Calculations with MACE-MPA-0 in MACE provide the transverse speed of sound, longitudinal speed of sound and elastic constant C33 of 19 crystals that contain silicon, which are set out in the table below.

| crystal | transverse speed of sound (km/s) | longitudinal speed of sound (km/s) | C33 (GPa) |
|---|---|---|---|
| FeCo3Si4 (R3) | 4.5 | 7.91 | 419.13 |
| Zr2SiN3 (P-3m1) | 3.8 | 7.57 | 417.26 |
| Zr2SiSnO8 (I-4m2) | 3.5 | 7.42 | 403.80 |
| PdPt3Si4 (I4mm) | 2.4 | 4.86 | 400.92 |
| Zr2HfSiO8 (R-3m) | 3.3 | 6.96 | 316.16 |
| Co4PtRu2Si2Ge2 (P3m1) | 2.2 | 5.19 | 251.84 |
| Ti3Co3SiGe2 (P-6) | 3.3 | 6.41 | 249.67 |
| CoNiMoSi6 (I4mm) | 3.4 | 6.90 | 243.90 |
| ThCo2Si2 (I4/mmm) | 3.1 | 5.47 | 243.89 |
| Ti3Co3SiGe2 (P-62m) | 3.2 | 6.40 | 237.04 |
| Ir2RuSi6 (P-3m1) | 1.3 | 5.06 | 220.37 |
| Si5Ge2SnC4 (R3) | 3.4 | 6.69 | 202.29 |
| Pd6Si2Ge (P-6) | 2.3 | 4.86 | 179.61 |
| HfTiTa2Si4 (R3m) | 2.9 | 5.00 | 176.83 |
| Pd4SiGe (P-6) | 2.3 | 4.84 | 176.49 |
| VCo2Si6 (P-3m1) | 3.7 | 6.90 | 174.23 |
| Pd6SiGeSn (P-6) | 2.0 | 4.34 | 145.40 |
| AlPd2Si2 (P-3m1) | 1.6 | 4.84 | 143.08 |
| SrTiRu2Si2 (P4mm) | 2.3 | 4.43 | 60.22 |

As a rough tendency, rather than a strict rule, the longitudinal speed of sound is higher for those crystals whose elastic constant C33 is higher. PdPt3Si4 runs against this tendency: its elastic constant C33 of 400.92 GPa is higher than that of VCo2Si6 (174.23 GPa), yet its longitudinal speed of sound, 4.86 km/s, is lower than the 6.90 km/s found for VCo2Si6. The 3 crystals that contain zirconium have a mean elastic constant C33 of 379.07 GPa, while the remaining ones have a mean of 220.31 GPa.

These results say nothing about whether each crystal can be made in practice, and some of the structures considered are purely hypothetical.